For 13 crystals of space group P3m1, the band gap and lattice parameter a were calculated with RPBE using Quantum ESPRESSO, and the results are collected in the following table. Unlike the other columns, the mean atomic mass does not come from the calculations. It is fixed by the formula of each crystal.

```json
[
  {"crystal": "BeCd2SeS2", "band gap (eV)": 1.54, "a (Å)": 4.057, "mean atomic mass (u)": 63},
  {"crystal": "AlIn3N4", "band gap (eV)": 0.21, "a (Å)": 3.480, "mean atomic mass (u)": 53},
  {"crystal": "InAlN2", "band gap (eV)": 0.90, "a (Å)": 3.353, "mean atomic mass (u)": 42},
  {"crystal": "CdGeN2", "band gap (eV)": 0.00, "a (Å)": 3.361, "mean atomic mass (u)": 53},
  {"crystal": "ZnCd2SeS2", "band gap (eV)": 1.07, "a (Å)": 4.200, "mean atomic mass (u)": 72},
  {"crystal": "TaVN", "band gap (eV)": 0.00, "a (Å)": 3.026, "mean atomic mass (u)": 82},
  {"crystal": "ZnGeN2", "band gap (eV)": 0.00, "a (Å)": 3.235, "mean atomic mass (u)": 42},
  {"crystal": "AlInB2N4", "band gap (eV)": 0.93, "a (Å)": 2.980, "mean atomic mass (u)": 27},
  {"crystal": "Al3InN4", "band gap (eV)": 1.36, "a (Å)": 3.244, "mean atomic mass (u)": 31},
  {"crystal": "Sn3C", "band gap (eV)": 0.00, "a (Å)": 3.502, "mean atomic mass (u)": 92},
  {"crystal": "GeSn3", "band gap (eV)": 0.00, "a (Å)": 4.581, "mean atomic mass (u)": 107},
  {"crystal": "HfTi2CN2", "band gap (eV)": 0.00, "a (Å)": 3.130, "mean atomic mass (u)": 52},
  {"crystal": "SiSn3", "band gap (eV)": 0.00, "a (Å)": 4.515, "mean atomic mass (u)": 96}
]
```

The two ends of the range in lattice parameter a are marked by GeSn3, with 4.581 Å, and by AlInB2N4, with 2.980 Å. The mean atomic mass and the lattice parameter a broadly rise together. Where the mean atomic mass is higher, the lattice parameter a is usually larger too. The trend does not hold for every pair. For TaVN the mean atomic mass is 82 u, higher than the 42 u of InAlN2, but the lattice parameter a of TaVN is 3.026 Å, which is smaller than the 3.353 Å found for InAlN2. Taking the 8 crystals that contain nitrogen as one group, their mean lattice parameter a comes to 3.226 Å, against 4.171 Å for all other crystals in the table.